Below are defect formation energy and outward shift of the neighbours for 8 point defects in crystals that contain molybdenum. All numbers come from our own rev-vdW-DF2 calculations in Quantum ESPRESSO.

| crystal | crystal structure | defect | defect formation energy (eV) | mean outward shift of neighbours (Å) |
|---|---|---|---|---|
| NbW2MoSe8 | P-6m2 | Se-on-W antisite, cell of 36 atoms | 4.30 | 0.14 |
| NbMoSe4 | P-6m2 | Mo-on-Se antisite (next to 3 Mo), cell of 24 atoms | 4.49 | -0.16 |
| NbMoSe2S2 | P3m1 | Se vacancy (site 2 of 4), cell of 35 atoms | 3.01 | 0.04 |
| TiMoTe4 | P-6m2 | Mo-on-Ti antisite, +1.5% biaxial strain in the (0001) plane, cell of 24 atoms | 1.62 | -0.02 |
| MoTeSe | P6_3mc | Mo vacancy, cell of 23 atoms | 3.59 | -0.06 |
| ZrMoS4 | P-6m2 | Zr-on-Mo antisite, cell of 24 atoms | -1.33 | 0.09 |
| TaMoS4 | P-6m2 | Ta-on-Mo antisite, cell of 24 atoms | -0.55 | 0.02 |
| NbMoTe2Se2 | P-6m2 | Nb vacancy, cell of 23 atoms | 4.29 | 0.06 |

We find no clear link between the defect formation energy and the outward shift of the neighbours for these crystals. The outward shift of the neighbours spans from -0.16 Å for the Mo-on-Se antisite in NbMoSe4 to 0.14 Å for the Se-on-W antisite in NbW2MoSe8.

The defects are neutral, and their energies refer to atoms exchanged with the pure elements.